Density, mean nearest-neighbour distance and formation energy in crystals of space group P3m1

Using PET-MAD-S 1.6 as implemented in UPET 0.3.1, the density, mean nearest-neighbour distance and formation energy were computed for 21 crystals of space group P3m1. The table summarizes these values. The mean atomic mass is not a result of the calculations. It follows directly from the chemical formula.

| crystal | density (g/cm³) | mean nearest-neighbour distance (Å) | mean atomic mass (u) | formation energy (eV/atom) |
|---|---|---|---|---|
| BaSrHgAs2 | 6.2 | 3.0290 | 115.08 | -0.95 |
| InAg2Sn | 8.6 | 2.9805 | 112.32 | 0.11 |
| MgZn5Cd2Te8 | 5.4 | 2.6837 | 99.80 | -0.63 |
| Cd2AsBr | 5.0 | 2.6292 | 94.91 | -0.48 |
| Mg2Cd2HgSe5 | 5.1 | 2.6184 | 86.89 | -0.94 |
| Cd6TeSe2S3 | 5.2 | 2.5965 | 88.02 | -0.74 |
| Ga4Sb3As | 5.4 | 2.5792 | 89.89 | -0.25 |
| AlGa2InAs4 | 5.0 | 2.4796 | 72.62 | -0.44 |
| Si2Pb | 5.5 | 2.4782 | 87.79 | 0.35 |
| TaNbP2 | 7.1 | 2.4270 | 83.95 | -0.19 |
| HfSi5Ge6 | 4.6 | 2.4162 | 62.89 | 0.11 |
| AlGa2InP4 | 3.9 | 2.3875 | 50.64 | -0.51 |
| ScCuS2 | 3.9 | 2.3446 | 43.16 | -1.53 |
| ZnSiP2 | 3.4 | 2.2504 | 38.85 | -0.28 |
| Si11C | 2.4 | 2.2353 | 26.75 | 0.18 |
| WMoC2 | 10.0 | 1.9885 | 75.95 | 0.41 |
| Ga3AlN4 | 5.4 | 1.9237 | 36.52 | -0.92 |
| AlGa2N3 | 5.2 | 1.9174 | 34.74 | -1.00 |
| Al3InN4 | 4.5 | 1.9125 | 31.47 | -1.18 |
| ScAl3N4 | 3.3 | 1.9109 | 22.74 | -1.65 |
| ScGa2B3N6 | 4.6 | 1.6963 | 25.07 | -0.67 |

Of all the entries, Si11C shows the lowest density and WMoC2 the highest, with values of 2.4 g/cm³ and 10.0 g/cm³ respectively. In general, the density is higher where the mean atomic mass is higher, with some exceptions. Not every pair follows this rule. With 99.80 u against 75.95 u, MgZn5Cd2Te8 has a higher mean atomic mass than WMoC2, but its density is lower: 5.4 g/cm³ compared with 10.0 g/cm³. Density depends on both atomic mass and volume per atom. For MgZn5Cd2Te8, the volume per atom of 30.74 Å³, compared with 12.65 Å³ for WMoC2, more than offsets its heavier atoms, so MgZn5Cd2Te8 is the less dense crystal. Averaged over the 4 crystals that contain silicon, the density is 4.0 g/cm³. For the remaining crystals the mean is 5.5 g/cm³.